Crystals that contain phosphorus: calculated net spin moment per atom and volume per atom

Calculated values only: net spin moment per atom and volume per atom of 11 crystals that contain phosphorus, obtained with VASP at the PBE+U level.

| crystal | structure | net moment per atom (μB) | volume per atom (Å³) |
|---|---|---|---|
| CrCuP2O7 | C2 | 0.3 | 11.2 |
| Mn3P2O10 | P2_1/c | 0.7 | 11.8 |
| Mn2P2O7 | C2/m | 0.0 | 11.9 |
| Fe2P3O10 | P2_1/m | 0.0 | 12.0 |
| Fe3P2O8 | P2_1/c | 0.0 | 12.1 |
| Mn2FeP2O8 | P2_1/c | 0.0 | 12.6 |
| BaCoP2O7 | P-1 | 0.3 | 13.7 |
| VCd2PO7 | P2_1 | 0.0 | 13.8 |
| MnAs2PO9 | C2/c | 0.0 | 13.9 |
| EuIr4P4 | P4_2/nmc | 0.8 | 16.2 |
| Mn2AsPO8 | Pc | 0.7 | 16.4 |

Within this set, the net spin moment per atom cannot be read off from the volume per atom.